Table of lattice parameter a, Young's modulus and bulk modulus for crystals with the rock-salt structure

Below are lattice parameter a, Young's modulus and bulk modulus of 17 crystals with the rock-salt structure. All values were calculated with SevenNet-0 using SevenNet 0.13.0.

```
crystal,a (Å),Young's modulus (GPa),bulk modulus (GPa)
TiC,4.3352,401.6,271.5
HfC,4.6503,380.6,256.7
NbC,4.5046,353.2,295.5
HfN,4.5373,251.8,280.4
CoS,4.6781,107.8,141.2
YAs,5.8442,89.5,72.6
HfGe,5.4303,89.3,106.0
LaS,5.8769,69.9,82.0
LaAs,6.1798,69.6,62.8
GeS,5.4481,69.1,55.1
SnTe,6.4091,66.7,46.1
NiS,4.7399,58.6,146.7
LiCl,5.1369,56.8,41.9
ScBi,6.0467,44.0,52.8
ScSb,5.9135,36.2,53.2
RbCl,6.7126,18.1,12.4
KCl,6.3717,17.1,13.2
```

- Where the Young's modulus is higher, the bulk modulus is usually higher too.
- The trend breaks for YAs and NiS. Although the Young's modulus of YAs is higher, at 89.5 GPa against 58.6 GPa, its bulk modulus of 72.6 GPa is lower than the 146.7 GPa of NiS.
- Mean bulk modulus: 274.6 GPa for the 3 entries that contain carbon, 83.3 GPa for the rest.
- The bulk modulus is highest for NbC at 295.5 GPa and lowest for RbCl at 12.4 GPa.